Maximum atomic spin moments of crystals that contain manganese

This table gives calculated values of maximum atomic spin moments for 10 crystals that contain manganese. The calculations were done with r2SCAN in VASP. These calculations start from crystal structures that had been relaxed with another method, namely PBE. Bear in mind that the mean atomic mass needs no calculation of this kind, since it comes straight from the formula.

| crystal | structure | max. spin moment of an atom (μB) | mean atomic mass (u) |
|---|---|---|---|
| MnFeNi2P2 | Pmn2_1 | 2.9 | 48.35 |
| Y2MnCoO6 | P-6m2 | 3.7 | 38.77 |
| Mn3Al3IrSn | P-6m2 | 3.3 | 69.59 |
| Ti2MnCdO6 | R3 | 4.5 | 35.91 |
| V2MnO6 | C2/m | 4.3 | 28.09 |
| MgMnGe | P4/nmm | 3.2 | 50.62 |
| MnAl | CsCl type | 3.2 | 40.96 |
| ZrMnOsW | I-4m2 | 2.6 | 130.06 |
| MnFeNi2 | I4/mmm | 3.7 | 57.04 |
| YMn6Ge2Sn4 | P6/mmm | 3.1 | 79.89 |

As a rule, crystals with a larger maximum atomic spin moment have a lower mean atomic mass, though there are exceptions. Compared with MnFeNi2P2, Mn3Al3IrSn has the larger maximum atomic spin moment (3.3 μB against 2.9 μB), yet its mean atomic mass of 69.59 u is higher than the 48.35 u of MnFeNi2P2. Averaged over the 3 crystals that contain oxygen, the maximum atomic spin moment is 4.2 μB, compared with 3.1 μB for the remaining crystals. Of the crystals in the table, Ti2MnCdO6 has the largest maximum atomic spin moment, at 4.5 μB, and ZrMnOsW has the smallest, at 2.6 μB.